## Crystals of three elements: volume per atom, maximum atomic spin moment and formation energy

The table below gives volume per atom, maximum atomic spin moment and formation energy for 13 crystals of three elements, calculated with PBE+U using VASP. Keep in mind that the mean atomic mass is fixed by the formula alone and is not a calculated result.

\begin{tabular}{lrrrr}
\hline
crystal & mean atomic mass (u) & volume per atom (Å³) & max. spin moment of an atom (μB) & formation energy (eV/atom) \\
\hline
Rb3VF8 (P6\_3mc) & 38 & 17.78 & 0.00 & -2.96 \\
Na4Ni2O5 (Fddd) & 26 & 11.95 & 1.13 & -1.36 \\
Cr4CdO9 (P4/n) & 33 & 12.46 & 2.29 & -1.75 \\
CaCo3O4 (P4\_2mc) & 35 & 11.49 & 2.62 & -1.66 \\
Ca3FeF8 (Cmcm) & 27 & 15.35 & 3.79 & -3.81 \\
Cr3FeO7 (R-3) & 29 & 11.65 & 4.21 & -1.94 \\
Sc3Fe2O7 (Cm) & 30 & 11.89 & 4.25 & -2.94 \\
MnPdO3 (Pmma) & 42 & 11.60 & 4.48 & -1.35 \\
Eu2Rh3Pb5 (Cmc2\_1) & 165 & 24.67 & 6.74 & -0.30 \\
EuAl12Tl16 (I-43m) & 129 & 25.81 & 6.75 & 0.15 \\
Na10EuPb12 (I-43m) & 125 & 33.88 & 6.75 & -0.19 \\
GdFe4Ge2 (Pnnm) & 75 & 15.05 & 6.97 & -0.30 \\
Li23Gd6C (Fm-3m) & 37 & 22.49 & 7.12 & 0.02 \\
\hline
\end{tabular}

As a rule, the formation energy is higher where the maximum atomic spin moment is larger. This is a tendency, not a strict law. Sc3Fe2O7 and Na4Ni2O5 go against this tendency. Sc3Fe2O7 has the larger maximum atomic spin moment of the two (4.25 μB against 1.13 μB), yet its formation energy (−2.94 eV/atom) is lower than that of Na4Ni2O5 (−1.36 eV/atom). The same happens for Ca3FeF8 and Cr4CdO9. Although Ca3FeF8 has a larger maximum atomic spin moment (3.79 μB, against 2.29 μB for Cr4CdO9), its formation energy is lower, at −3.81 eV/atom compared with −1.75 eV/atom. The 3 crystals that contain europium have a mean maximum atomic spin moment of 6.75 μB. The others have a mean of 3.69 μB.